Below you'll find 8 crystals of space group R-3m that contain nitrogen with their band gaps. These are calculated values. The method was optB88-vdW, run in CP2K. Before these calculations, the structures were relaxed with PBE. The mean atomic mass is not a result of the calculations. It follows from the formula.

```
crystal    band gap (eV)  mean atomic mass (u)
Zr2Nb3N5             0.0                 53.12
Hf2Ti2CN3            0.0                 63.34
Zr2Ta3N5             0.0                 79.53
Ta2Nb3N5             0.0                 71.07
YSc2Al2N5            0.5                 30.28
Sc3InN4              0.7                 38.21
YSc2Ga2N5            1.1                 38.83
YSc2In2N5            1.4                 47.85
```

Crystals with a larger band gap mostly have a lower mean atomic mass. It is a tendency, not a strict rule. Against this, YSc2In2N5 has a larger band gap than YSc2Al2N5 (1.4 eV against 0.5 eV). Its mean atomic mass, 47.85 u, is higher than that of YSc2Al2N5, 30.28 u. Only one element changes along YSc2Al2N5 0.5 eV, YSc2Ga2N5 1.1 eV, YSc2In2N5 1.4 eV, going down a group. The band gap rises at each step. 4 crystals in the table contain scandium. Their mean band gap is 0.9 eV, against 0.0 eV for the others.